## Table of minimum direct gaps for crystals that contain gallium

Calculations with SCAN, run in GPAW, provide the minimum direct gaps of the 10 crystals that contain gallium below. Before these calculations, a relaxation with r2SCAN fixed the crystal structures. The mean atomic mass does not come from the calculations. It follows from the formula.

| crystal | structure | minimum direct gap (eV) | mean atomic mass (u) |
|---|---|---|---|
| GaInSe2 | I222 | 0.245 | 86 |
| Ga2CuAsS2 | I-4m2 | 0.328 | 57 |
| GaInS2 | I222 | 0.366 | 62 |
| GaInN2 | P3m1 | 0.603 | 53 |
| Ga3InP4 | P3m1 | 0.994 | 56 |
| GaB3P4 | Cm | 1.090 | 28 |
| Ga2InBN4 | P3m1 | 1.238 | 40 |
| Al2GaAs3 | P3m1 | 1.467 | 58 |
| K2GaInS4 | I-4 | 2.686 | 49 |
| K2GaBO4 | F-43m | 4.165 | 28 |

K2GaBO4 shows the largest minimum direct gap in the table, at 4.165 eV, while GaInSe2 shows the smallest minimum direct gap, at 0.245 eV. Crystals with a higher mean atomic mass tend to have a smaller minimum direct gap, though not in every case.

Al2GaAs3 runs against this trend. Its mean atomic mass is higher than that of GaInN2 (58 u against 53 u), yet its minimum direct gap is larger (1.467 eV against 0.603 eV). Likewise, K2GaInS4 has a higher mean atomic mass than GaB3P4 (49 u against 28 u) and still a larger minimum direct gap (2.686 eV against 1.090 eV). A mean minimum direct gap of 2.164 eV holds for the 3 crystals that contain boron, against 0.956 eV for the rest.